Crystals that contain iron: calculated volume per atom, maximum atomic spin moment and formation energy

The table lists the volume per atom, maximum atomic spin moment and formation energy of 9 crystals that contain iron, calculated with PBEsol in VASP 6.6.1.

| crystal | structure | volume per atom (Å³) | max. spin moment of an atom (μB) | formation energy (eV/atom) |
|---|---|---|---|---|
| Fe3Co5 | Pm | 10.760 | 2.6 | 0.025 |
| Ba2FeSnO6 | Pmmm | 13.157 | 3.2 | -2.133 |
| Fe3CoNi4Pt4 | Pmm2 | 12.366 | 3.0 | -0.149 |
| Ga2FeTe4 | P-42m | 29.120 | 3.0 | -0.110 |
| Fe5Co3Pt2 | P4/mmm | 11.954 | 2.9 | -0.077 |
| GaFe2O4 | spinel | 10.446 | 3.8 | -1.442 |
| Al4FeHgS8 | F-43m | 18.437 | 3.2 | -0.861 |
| Fe3CoPd3 | I4mm | 12.784 | 2.8 | 0.012 |
| NaLiFe2Bi2 | P4mm | 21.398 | 2.5 | 0.042 |

The volume per atom shows no systematic dependence on the maximum atomic spin moment among these crystals. The 4 crystals that contain cobalt have a mean volume per atom of 11.966 Å³, the others one of 18.512 Å³.